This table lists density and mean nearest-neighbour distance for 17 crystals of space group C2/m, all calculated with PBEsol in the unnamed plane-wave code.

\begin{tabular}{lrr}
\hline
crystal & density (g/cm³) & mean nearest-neighbour distance (Å) \\
\hline
InSb & 7.512 & 3.21 \\
Cs4ZrHfI8Br4 & 4.882 & 3.01 \\
NbV2Te6 & 7.344 & 2.64 \\
WMoSi4 & 8.152 & 2.59 \\
CoCu4 & 9.352 & 2.47 \\
Cr2CoSe4 & 6.606 & 2.44 \\
Pd3PtSi8 & 6.555 & 2.39 \\
Co3NiSi8 & 5.071 & 2.29 \\
TaMo3N4 & 10.900 & 2.16 \\
Sr4MnPdO6 & 5.802 & 2.13 \\
Na2IrO3 & 7.039 & 2.11 \\
Ta2ZnCd3N6 & 9.698 & 2.10 \\
HfTi3N4 & 7.946 & 2.10 \\
ZrTi3N4 & 6.062 & 2.10 \\
Mg2CuHg3O6 & 8.560 & 2.01 \\
TiTaNbO6 & 6.829 & 1.97 \\
Co3Pd2PtO6 & 9.341 & 1.91 \\
\hline
\end{tabular}

Sorting by mean nearest-neighbour distance doesn't put density in any recognisable order here. The largest mean nearest-neighbour distance in the table belongs to InSb, at 3.21 Å, and the smallest to Co3Pd2PtO6, at 1.91 Å. The mean nearest-neighbour distance of CoCu4 is 2.47 Å, that of Cr2CoSe4 is 2.44 Å, so hardly any difference. Their density, though, is 9.352 g/cm³ versus 6.606 g/cm³.